# Crystals with the cubic perovskite structure: band gaps

The table holds 9 crystals with the cubic perovskite structure. It lists their band gaps. FLEUR was used to compute these with LDA (VWN). A separate relaxation with HSE06 gave the crystal structures. The mean atomic mass does not come from the calculations. The formula fixes it.

<table>
<tr><th>crystal</th><th>mean atomic mass (u)</th><th>band gap (eV)</th></tr>
<tr><td>TaAgO3</td><td>67.4</td><td>1.530</td></tr>
<tr><td>KTaO3</td><td>53.6</td><td>2.081</td></tr>
<tr><td>SrSnO3</td><td>50.9</td><td>1.281</td></tr>
<tr><td>NaTaO3</td><td>50.4</td><td>2.241</td></tr>
<tr><td>LiTaO3</td><td>47.2</td><td>2.292</td></tr>
<tr><td>SrTiO3</td><td>36.7</td><td>1.786</td></tr>
<tr><td>KNbO3</td><td>36.0</td><td>1.504</td></tr>
<tr><td>NaNbO3</td><td>32.8</td><td>1.628</td></tr>
<tr><td>CaTiO3</td><td>27.2</td><td>1.821</td></tr>
</table>

No clear link between the band gap and the mean atomic mass appears in this table. TaAgO3 has a band gap of 1.530 eV, and KNbO3 one of 1.504 eV. These are nearly equal. The mean atomic mass is 67.4 u for TaAgO3 but 36.0 u for KNbO3.

The largest band gap belongs to LiTaO3, with 2.292 eV. The smallest belongs to SrSnO3, with 1.281 eV. Among the crystals here, 4 contain tantalum. For these, the band gap averages 2.036 eV. For all others it averages 1.604 eV.